For each of 10 crystals of three elements, the table shows the density and mean nearest-neighbour distance. These figures were computed with rev-vdW-DF2, using CP2K 2026.2.

| crystal | structure | density (g/cm³) | mean nearest-neighbour distance (Å) |
|---|---|---|---|
| Al4AsP3 | P-43m | 2.7 | 2.399 |
| WSeS | P3m1 | 8.4 | 2.475 |
| ScTlSe2 | R-3m | 6.5 | 2.869 |
| NbTeS | R3m | 5.9 | 2.602 |
| Ca2GaGe | Amm2 | 3.6 | 2.889 |
| HgCdTe2 | F-43m | 6.5 | 2.870 |
| GaAlN2 | P3m1 | 4.6 | 1.918 |
| ZrGeO4 | I4_1/a | 5.9 | 1.857 |
| Ge3SnO8 | P2 | 6.2 | 1.910 |
| LiAuSb | P4/nmm | 7.8 | 2.824 |

Knowing the density of a crystal here says little about its mean nearest-neighbour distance. At one end of the mean nearest-neighbour distance column stands Ca2GaGe with 2.889 Å. At the other end stands ZrGeO4 with 1.857 Å.